This table gives the maximum shift of a host atom and gap between filled and empty levels of 9 point defects in crystals that contain cadmium. The values are results of calculations with PBE in Quantum ESPRESSO 7.5.

```
crystal       crystal structure                                             defect  max. shift of a host atom (Å)  gap between filled and empty levels (eV)
NbAlCd2S6                    R3                   O interstitial, cell of 31 atoms                          0.380                                      1.01
ZnCd3S4                   P-43m                  Cd interstitial, cell of 33 atoms                          0.194                                      0.92
CdSiN2                      R3m                  Si interstitial, cell of 29 atoms                          0.937                                      0.66
ZnCdSe2                  Pmc2_1                  Cd interstitial, cell of 33 atoms                          0.181                                      0.45
Cd4HgS5                     R3m  Hg-on-Cd antisite (site 4 of 4), cell of 30 atoms                          0.023                                      0.43
Cd3Hg3Te4Se2               P3m1         Hg vacancy (site 3 of 3), cell of 35 atoms                          0.310                                      0.00
Zn3Cd2SeS4                  R3m         Zn vacancy (site 3 of 3), cell of 29 atoms                          0.146                                      0.00
CdTe                zinc blende                       Cd vacancy, cell of 31 atoms                          0.237                                      0.00
CdO                 zinc blende                   H interstitial, cell of 33 atoms                          0.602                                      0.00
```

Of the crystals listed, 4 contain sulfur. Their mean gap between filled and empty levels is 0.59 eV. The mean for the remainder is 0.22 eV. For these crystals, the gap between filled and empty levels and the maximum shift of a host atom appear to be unrelated.